### Band gap and formation energy of crystals that contain beryllium

For 9 crystals that contain beryllium, the band gap and formation energy were calculated with PBEsol using VASP and are given below. The mean atomic mass is not a result of the calculations but follows from the chemical formula.

| crystal | structure | band gap (eV) | formation energy (eV/atom) | mean atomic mass (u) |
|---|---|---|---|---|
| ZnBe2CdO4 | Pm | 1.418 | -1.89 | 32.5 |
| CaBeO4 | P2_1/c | 2.243 | -1.64 | 18.8 |
| Be2PbS3 | P-3m1 | 0.000 | -0.47 | 53.6 |
| Ta3Be2 | P4/mbm | 0.000 | -0.16 | 112.2 |
| TaBe12 | I4/mmm | 0.000 | -0.14 | 22.2 |
| Be2Pb2AsP3 | R3m | 0.000 | 0.10 | 75.0 |
| Be2CuH6 | C222 | 0.000 | 0.19 | 9.7 |
| BeCu2 | cubic Laves | 0.000 | 0.34 | 45.4 |
| BeGeTeC | I2_12_12_1 | 0.000 | 0.43 | 55.3 |

In most cases, the band gap is smaller where the formation energy is higher. An exception is formed by CaBeO4 and ZnBe2CdO4: CaBeO4 has the higher formation energy (-1.64 eV/atom against -1.89 eV/atom), yet its band gap is larger (2.243 eV against 1.418 eV). Values of formation energy extend from -1.89 eV/atom, calculated for ZnBe2CdO4, up to 0.43 eV/atom, calculated for BeGeTeC.